Results for crystals of space group I4/mmm that contain oxygen (bulk modulus, Young's modulus and Debye temperature)

The table lists 10 crystals of space group I4/mmm that contain oxygen with their bulk modulus, Young's modulus and Debye temperature. Every value comes from my rigid-ion Morse calculations in LAMMPS.

\begin{tabular}{lrrr}
\hline
crystal & bulk modulus (GPa) & Young's modulus (GPa) & elastic Debye temperature (K) \\
\hline
Sr3Al2O6 & 120.0 & 97.71 & 390.1 \\
Ca4ZnO5 & 123.4 & 173.68 & 589.6 \\
Ba2SrCaSn4O12 & 155.1 & 177.38 & 449.4 \\
Ba2ZrO4 & 111.2 & 141.22 & 390.5 \\
Ba3Sn2O7 & 117.3 & 150.57 & 390.3 \\
CaZn2O3 & 139.8 & 130.90 & 447.1 \\
Ba4ZrTiSn2O12 & 161.3 & 231.63 & 510.4 \\
Sr2SiO4 & 132.2 & 143.08 & 469.5 \\
Ca4Ti2SiGeO12 & 196.7 & 280.55 & 767.9 \\
Mg4ZnO5 & 172.0 & 257.47 & 768.1 \\
\hline
\end{tabular}

The Debye temperature ranges from 390.1 K for Sr3Al2O6 up to 768.1 K for Mg4ZnO5. As far as I can see, Debye temperature and Young's modulus tend to rise together here. I'd point out CaZn2O3 and Ba3Sn2O7 as a counterexample. CaZn2O3 has a Debye temperature of 447.1 K and Ba3Sn2O7 one of 390.3 K, while their Young's moduli are 130.90 GPa and 150.57 GPa, so the Young's modulus of CaZn2O3 is lower. If I take only the 4 crystals that contain barium, the Debye temperature averages 435.1 K. The others average 572.0 K.